Calculations with PBEsol in VASP 6.6.1 gave the density of states near the Fermi level, density, degree of spin polarisation near the Fermi level and maximum atomic spin moment of the 12 crystals that contain oxygen shown below.

```json
[
  {"crystal": "Nd2HgSiO6 (P4/mmm)", "DOS within 0.2 eV of the Fermi level (states/eV per atom)": 1.2, "density (g/cm³)": 8.082, "degree of spin polarisation (%)": 97.39, "max. spin moment of an atom (μB)": 3.153},
  {"crystal": "Nd2FeNiO6 (P4/mmm)", "DOS within 0.2 eV of the Fermi level (states/eV per atom)": 1.9, "density (g/cm³)": 7.790, "degree of spin polarisation (%)": 65.52, "max. spin moment of an atom (μB)": 2.938},
  {"crystal": "SrMn2PbO6 (Fm-3m)", "DOS within 0.2 eV of the Fermi level (states/eV per atom)": 0.2, "density (g/cm³)": 7.536, "degree of spin polarisation (%)": 96.72, "max. spin moment of an atom (μB)": 2.729},
  {"crystal": "Fe2GeO (Cmmm)", "DOS within 0.2 eV of the Fermi level (states/eV per atom)": 0.7, "density (g/cm³)": 7.236, "degree of spin polarisation (%)": 37.37, "max. spin moment of an atom (μB)": 2.445},
  {"crystal": "InFeO3 (P6_3/mmc)", "DOS within 0.2 eV of the Fermi level (states/eV per atom)": 0.7, "density (g/cm³)": 6.495, "degree of spin polarisation (%)": 79.08, "max. spin moment of an atom (μB)": 2.446},
  {"crystal": "Cr2SeO (R-3m)", "DOS within 0.2 eV of the Fermi level (states/eV per atom)": 0.7, "density (g/cm³)": 6.141, "degree of spin polarisation (%)": 55.97, "max. spin moment of an atom (μB)": 3.455},
  {"crystal": "VCuO2 (P6_3/mmc)", "DOS within 0.2 eV of the Fermi level (states/eV per atom)": 0.5, "density (g/cm³)": 6.124, "degree of spin polarisation (%)": 9.52, "max. spin moment of an atom (μB)": 0.277},
  {"crystal": "Sr2VAsO6 (P4/mmm)", "DOS within 0.2 eV of the Fermi level (states/eV per atom)": 0.2, "density (g/cm³)": 5.684, "degree of spin polarisation (%)": 63.25, "max. spin moment of an atom (μB)": 0.841},
  {"crystal": "CaZrFe2O6 (R32)", "DOS within 0.2 eV of the Fermi level (states/eV per atom)": 0.5, "density (g/cm³)": 5.506, "degree of spin polarisation (%)": 66.53, "max. spin moment of an atom (μB)": 2.511},
  {"crystal": "SrCaVO4 (I4mm)", "DOS within 0.2 eV of the Fermi level (states/eV per atom)": 0.3, "density (g/cm³)": 4.679, "degree of spin polarisation (%)": 81.80, "max. spin moment of an atom (μB)": 0.742},
  {"crystal": "MgCoO3 (cubic perovskite)", "DOS within 0.2 eV of the Fermi level (states/eV per atom)": 0.7, "density (g/cm³)": 4.502, "degree of spin polarisation (%)": 79.11, "max. spin moment of an atom (μB)": 1.733},
  {"crystal": "MgCuO2 (Pmc2_1)", "DOS within 0.2 eV of the Fermi level (states/eV per atom)": 0.6, "density (g/cm³)": 4.287, "degree of spin polarisation (%)": 90.58, "max. spin moment of an atom (μB)": 0.605}
]
```

Where the density is higher, the maximum atomic spin moment is mostly larger too. Compare VCuO2 and MgCoO3. The density is higher for VCuO2 (6.124 g/cm³) than for MgCoO3 (4.502 g/cm³), while the maximum atomic spin moment is smaller for VCuO2 (0.277 μB) than for MgCoO3 (1.733 μB).

No crystal in the table exceeds the maximum atomic spin moment of Cr2SeO, which is 3.455 μB. None falls below that of VCuO2, which is 0.277 μB. With almost equal densities, 6.141 g/cm³ for Cr2SeO and 6.124 g/cm³ for VCuO2, the two crystals still differ markedly in maximum atomic spin moment: 3.455 μB against 0.277 μB.